For 14 crystals of three elements, density and volume per atom were computed at the PET-OMat-S level using UPET and are summarized in the table.

| crystal | structure | density (g/cm³) | volume per atom (Å³) |
|---|---|---|---|
| HfVH4 | R-3m | 8.5 | 7.591 |
| TiSiO4 | Pmmm | 4.1 | 9.444 |
| HfSiO4 | P-4m2 | 7.2 | 10.419 |
| HfSn3O8 | P-4m2 | 7.8 | 11.792 |
| LuMoO4 | Cmmm | 7.3 | 12.758 |
| Ti4Co7Ge6 | Im-3m | 7.7 | 13.211 |
| Ba3B2N4 | P2_12_12_1 | 4.6 | 19.850 |
| NaLaSi4 | Pmmm | 3.5 | 21.606 |
| BaMg2Ge2 | I4/mmm | 4.4 | 25.177 |
| MgZnSe2 | R3m | 4.1 | 25.293 |
| Sr2InPd2 | C2/c | 6.3 | 26.378 |
| Ca2HgSb | Heusler | 5.9 | 28.224 |
| Pb2TeS | Fmmm | 8.0 | 29.791 |
| CsAuI3 | I4/mmm | 5.2 | 45.173 |

Density varies independently of volume per atom across the listed crystals, as far as the table shows. Densities are obtained as mean atomic mass over volume per atom. A factor of 1.6605 converts u/Å³ into g/cm³. Among the listed crystals, volume per atom is largest for CsAuI3 (45.173 Å³) and smallest for HfVH4 (7.591 Å³).